A table of formation energy, lattice parameter c and volume per atom for crystals of space group P2

Let me start with what is in the table: 6 crystals of space group P2 and their formation energy, lattice parameter c and volume per atom, each value from a SIESTA calculation with AM05.

| crystal | formation energy (eV/atom) | c (Å) | volume per atom (Å³) |
|---|---|---|---|
| Hf2Ti2CN | -1.0573 | 5.488 | 14.2 |
| ZrHfTi2O8 | -3.3070 | 5.765 | 12.7 |
| Hf2TiMoSi8 | -0.6428 | 6.008 | 14.5 |
| ZrHfTiMoSi8 | -0.6505 | 6.027 | 14.6 |
| Zr2TiMoSi8 | -0.6596 | 6.044 | 14.7 |
| PdPtTe2Se2 | -0.2625 | 6.799 | 22.7 |

If we look down the volume per atom column, PdPtTe2Se2 has the largest volume per atom, 22.7 Å³, while ZrHfTi2O8 has the smallest volume per atom, 12.7 Å³. On the whole, volume per atom and lattice parameter c go up together, in the sense that crystals whose volume per atom is larger mostly have a larger lattice parameter c. Take Hf2Ti2CN and ZrHfTi2O8, though. The volume per atom of Hf2Ti2CN is larger, 14.2 Å³ to 12.7 Å³, but its lattice parameter c, at 5.488 Å, is smaller than the 5.765 Å of ZrHfTi2O8. On average, the 3 crystals that contain zirconium come to a volume per atom of 14.0 Å³, while the remaining crystals average 17.1 Å³. Calculations like these do not tell us whether every one of these crystals can actually be made, and some exist only on paper.